# Table of change in volume per atom and distance to the site's neighbours for point defects in crystals that contain arsenic

The table lists the change in volume per atom and distance to the site's neighbours of 11 point defects in crystals that contain arsenic. All values were calculated with CHGNet 0.3.0 in the chgnet package.

| crystal | crystal structure | defect | change in volume (%) | mean distance to neighbours (Å) |
|---|---|---|---|---|
| Ga2AsN | R3m | 14.3% Te | 1.76 | 2.733 |
| Al2Ga2As3P | Pm | 8.33% Si | 0.02 | 2.444 |
| Al3As2P | P3m1 | 3.7% Sn | 0.91 | 2.599 |
| Al2GaAs3 | P3m1 | Ge-doped, cell of 24 atoms | -0.03 | 2.472 |
| TaNbAsP | Imm2 | Hf-doped, cell of 36 atoms | 0.66 | 2.647 |
| Ga2AsP | Cm | 12.5% S | 0.37 | 2.467 |
| Ga5Sb2As2P | Imm2 | 10% Pb | 3.36 | 2.935 |
| Al5GaAs2P4 | Cm | Sb-doped, cell of 36 atoms | 1.46 | 2.645 |
| Ga3AlAs4 | Amm2 | 25% Ge | 0.58 | 2.514 |
| Ga2In3As2P3 | Cm | Ge-doped, cell of 30 atoms | 0.73 | 2.590 |
| In5AsP4 | R3m | S-doped, cell of 40 atoms | 0.55 | 2.680 |

Crystals with a larger distance to the site's neighbours mostly have a larger change in volume per atom as well. The trend fails for S-doped In5AsP4 and Al3As2P with 3.7% Sn. Their distance to the site's neighbours values are 2.680 Å and 2.599 Å. Their change in volume per atom values are 0.55 % and 0.91 %. The change in volume per atom of S-doped In5AsP4 is smaller, although its distance to the site's neighbours is larger.